Bulk modulus and elastic constant C44 of crystals that contain aluminium

The values in this table are bulk modulus and elastic constant C44 for 8 crystals that contain aluminium, calculated in the unnamed plane-wave code at the PBEsol level.

| crystal | structure | bulk modulus (GPa) | C44 (GPa) |
|---|---|---|---|
| Al4PN3 | P-43m | 155.3 | 112.14 |
| Al6Ru | R-3 | 122.2 | 76.09 |
| AlCuIrRu | P4mm | 232.8 | 183.11 |
| TiAlMoC | P-3m1 | 173.3 | 142.77 |
| Al5Cu | I4/mcm | 88.1 | 42.55 |
| Al2NiRh | P4/mmm | 191.0 | 123.12 |
| BaAlBO3F2 | P-62c | 76.5 | 40.92 |
| GaAlP2 | P-4m2 | 86.0 | 62.56 |

Looking at the bulk modulus, the range runs from 76.5 GPa for BaAlBO3F2 up to 232.8 GPa for AlCuIrRu. The elastic constant C44 and the bulk modulus broadly move together here. A higher elastic constant C44 usually means a higher bulk modulus, though not in every case. The trend does not hold everywhere. TiAlMoC has a higher elastic constant C44 than Al2NiRh (142.77 GPa vs. 123.12 GPa), and still its bulk modulus (173.3 GPa) is lower than that of Al2NiRh (191.0 GPa).